The table below gives the outward shift of the neighbours and gap between filled and empty levels of 8 point defects in crystals that contain manganese. I calculated all values with r2SCAN+rVV10 in the unnamed code.

| crystal | crystal structure | defect | mean outward shift of neighbours (Å) | gap between filled and empty levels (eV) |
|---|---|---|---|---|
| MnF2 | P4_2/mnm | F vacancy, cell of 23 atoms | -0.1 | 0.730 |
| Mn2Ga2S5 | P-3m1 | Ga vacancy, cell of 35 atoms | -0.1 | 0.000 |
| Y2Mn2O7 | Fd-3m | Y vacancy, cell of 43 atoms | -0.1 | 0.073 |
| Na6MnCl8 | Fm-3m | Cl vacancy (5-fold site), cell of 29 atoms | 0.0 | 0.747 |
| MnNiF6 | R-3 | Ni vacancy, cell of 31 atoms | 0.1 | 0.000 |
| MnNiHO3 | Cmc2_1 | Mn vacancy, cell of 23 atoms | 0.1 | 0.591 |
| MnO | R-3m | Mn vacancy, cell of 27 atoms | 0.2 | 0.000 |
| Mn2O3 | Ia-3 | Mn vacancy (site 1 of 2), cell of 39 atoms | 0.3 | 0.509 |

No clear trend links the gaps between filled and empty levels in the table to the outward shifts of the neighbours. Averaged over the 4 crystals that contain oxygen, the outward shift of the neighbours is 0.1 Å. For the rest of the table, the mean is 0.0 Å.